**Hafnium vacancies: computed outward shift of the neighbours, defect formation energy and maximum shift of a host atom**

In the following table, 12 hafnium vacancies are compared by their outward shift of the neighbours, defect formation energy and maximum shift of a host atom, each value calculated with PET-OMat-S in UPET 0.3.1.

| crystal | crystal structure | defect | mean outward shift of neighbours (Å) | defect formation energy (eV) | max. shift of a host atom (Å) |
|---|---|---|---|---|---|
| HfS2 | – | Hf vacancy, sheet, cell of 35 atoms | -0.2 | 6.051 | 0.52 |
| Hf2Mn | Fd-3m | Hf vacancy (6-fold site), cell of 23 atoms | -0.1 | 2.513 | 0.11 |
| HfB2 | P6/mmm | Hf vacancy, cell of 23 atoms | 0.0 | 5.030 | 0.01 |
| HfZn2 | cubic Laves | Hf vacancy, cell of 23 atoms | 0.0 | 2.066 | 0.17 |
| Hf2Ta3C5 | C2/m | Hf vacancy, cell of 29 atoms | 0.0 | 5.658 | 0.08 |
| HfMoN2 | P-6m2 | Hf vacancy, cell of 31 atoms | 0.1 | 0.805 | 0.57 |
| HfTiN | Pmn2_1 | Hf vacancy, cell of 23 atoms | 0.1 | 3.468 | 0.15 |
| HfTiN2 | P2/m | Hf vacancy (site 2 of 2), cell of 23 atoms | 0.1 | 2.770 | 0.10 |
| ZrHfTi2N4 | Pmm2 | Hf vacancy, cell of 31 atoms | 0.1 | 3.556 | 0.10 |
| HfTiCO | R3m | Hf vacancy, cell of 27 atoms | 0.1 | 2.710 | 0.16 |
| ZrHfO4 | P-4m2 | Hf vacancy, cell of 23 atoms | 0.2 | 16.346 | 0.20 |
| HfNbO4 | P-42_1m | Hf vacancy, cell of 23 atoms | 0.2 | 4.020 | 0.28 |

No clear relation between maximum shift of a host atom and outward shift of the neighbours appears in this table.

Energies of the defects are given for atoms exchanged with the pure elements, and the defects themselves are neutral.